Point defects in crystals that contain tantalum compared by gap between filled and empty levels and maximum atomic spin moment

Here we collect calculated gap between filled and empty levels and maximum atomic spin moment for 11 point defects in crystals that contain tantalum. The calculations used LDA and were run in SIESTA. We took the structures as relaxed with PBE and did not relax them again.

| crystal | crystal structure | defect | gap between filled and empty levels (eV) | max. spin moment of an atom (μB) |
|---|---|---|---|---|
| Ta3NbO10 | Pm | 5% N | 0.66 | 0.65 |
| YTaO4 | P2/c | 6.25% N | 0.30 | 0.64 |
| Ba2ScTaO6 | P4/mmm | H interstitial, cell of 31 atoms | 0.17 | 0.63 |
| Na2TaNbO6 | C2 | 25% Hg | 0.07 | 0.44 |
| Y2TaNbO8 | C2 | Nb-on-Y antisite (site 2 of 2), cell of 24 atoms | 0.00 | 1.26 |
| LiTa2AgO6 | R3 | Ta vacancy (site 2 of 2), cell of 39 atoms | 0.00 | 0.28 |
| Li2TaNbO6 | R3 | Li-on-Nb antisite, cell of 40 atoms | 0.00 | 0.87 |
| TaNbO5 | P2/m | P-doped, cell of 28 atoms | 0.00 | 0.57 |
| K3Ta2NbO9 | P-3m1 | Ta vacancy, cell of 29 atoms | 0.00 | 0.96 |
| ScTaSi2O8 | I-4m2 | Ta vacancy, cell of 47 atoms | 0.00 | 0.41 |
| TaNb2BiO10 | Amm2 | Mo-doped, cell of 28 atoms | 0.00 | 0.15 |

The Nb-on-Y antisite in Y2TaNbO8 has the largest maximum atomic spin moment in the table (1.26 μB), and Mo-doped TaNb2BiO10 the smallest (0.15 μB). Sorting the table by gap between filled and empty levels does not bring the maximum atomic spin moment into any recognizable order.